**Effective hole mass and band gap of crystals of four elements**

Below are mBJ values of effective hole mass and band gap for 10 crystals of four elements, obtained with VASP. Before these calculations, each structure was relaxed with r2SCAN. Unlike the other columns, the mean atomic mass is fixed by the formula alone. These calculations leave open whether all crystals can be made, and some are known only on paper.

\begin{tabular}{lrrrr}
\hline
crystal & structure & hole mass (mₑ) & mean atomic mass (u) & band gap (eV) \\
\hline
LaZrNO2 & Pmma & 0.81 & 55 & 1.704 \\
Sc4AlInN6 & C2/m & 0.64 & 34 & 1.916 \\
LaYTa2O8 & C2 & 2.35 & 60 & 5.122 \\
Sc2Al3InN6 & Amm2 & 0.71 & 31 & 2.454 \\
Al6Sb2As3P & Pm & 0.30 & 55 & 1.405 \\
BaSr2Zr3O9 & P-3m1 & 1.51 & 49 & 4.247 \\
HfSiGe2O8 & Pmmm & 2.16 & 40 & 3.390 \\
Al2SnPbO6 & R3 & 1.98 & 48 & 2.325 \\
ZrHfSn2O8 & P-1 & 2.06 & 53 & 4.177 \\
AgHgBiS3 & Cc & 1.04 & 102 & 1.700 \\
\hline
\end{tabular}

LaYTa2O8 has the largest band gap (5.122 eV), Al6Sb2As3P the smallest (1.405 eV). Where the effective hole mass is larger, the band gap is usually larger too. An exception is HfSiGe2O8: its effective hole mass is larger than that of BaSr2Zr3O9 (2.16 mₑ against 1.51 mₑ), yet its band gap is smaller (3.390 eV against 4.247 eV).